### C-axis product of resistivity and mean free path and mean nearest-neighbour distance of elemental crystals

This section reports calculated c-axis product of resistivity and mean free path and mean nearest-neighbour distance for 6 elemental crystals. All values come from vdW-DF-C09 calculations carried out in SIESTA.

```
crystal	c-axis product of resistivity and mean free path (×10⁻¹⁶ Ω m²)	mean nearest-neighbour distance (Å)
In (R-3m)	7.3	3.3355
In (hcp)	6.7	3.3125
In (I4/mmm)	7.4	3.2214
Mg (hcp)	9.0	3.1693
Li (hcp)	9.7	3.0531
Re (hcp)	4.4	2.7351
```

Of the crystals listed, Li has the largest c-axis product of resistivity and mean free path, at 9.7 ×10⁻¹⁶ Ω m², and Re the smallest c-axis product of resistivity and mean free path, at 4.4 ×10⁻¹⁶ Ω m². Within this set, knowing the c-axis product of resistivity and mean free path of a crystal says little about its mean nearest-neighbour distance.